### Distance to the site's neighbours, change in volume per atom and density of states near the Fermi level computed for point defects in crystals that contain aluminium

Calculated distance to the site's neighbours, change in volume per atom and density of states near the Fermi level of 12 point defects in crystals that contain aluminium (PBEsol, the unnamed code).

```
crystal      crystal structure                      defect  mean distance to neighbours (Å)  change in volume (%)  DOS within 0.4 eV of the Fermi level (states/eV per atom)
Mn2AlB2                   Cmmm                      20% Pb                             2.51                 5.358                                                       0.63
AlCu                      C2/m                      10% Hg                             2.74                 2.280                                                       0.23
Al3NiCuPt                  R3m                    14.3% Pb                             2.72                 2.037                                                       0.50
Zr3Al4C6                  R-3m                     4.17% P                             2.47                 1.720                                                       0.15
AlRu                 CsCl type                     3.7% As                             2.70                 0.619                                                       0.71
AlCo                 CsCl type  Ni-doped, cell of 32 atoms                             2.46                 0.324                                                       0.52
Al5Mo                     R-3c   W-doped, cell of 48 atoms                             2.77                -0.014                                                       0.26
AlPt2                     Pnma                    12.5% Pd                             2.78                -0.278                                                       0.36
ThAl2              cubic Laves  Zn-doped, cell of 24 atoms                             2.79                -0.431                                                       0.84
Sr2AlGa3Au4               C222  Pd-doped, cell of 30 atoms                             2.52                -0.475                                                       0.46
Al4SbP3                    R3m  Zn-doped, cell of 32 atoms                             2.37                -0.665                                                       0.07
Al                      I4/mmm                    3.12% Ru                             2.75                -1.936                                                       0.39
```

The density of states near the Fermi level is highest for Zn-doped ThAl2 (0.84 states/eV per atom) and lowest for Zn-doped Al4SbP3 (0.07 states/eV per atom). Across the table, density of states near the Fermi level and distance to the site's neighbours vary without a clear relation.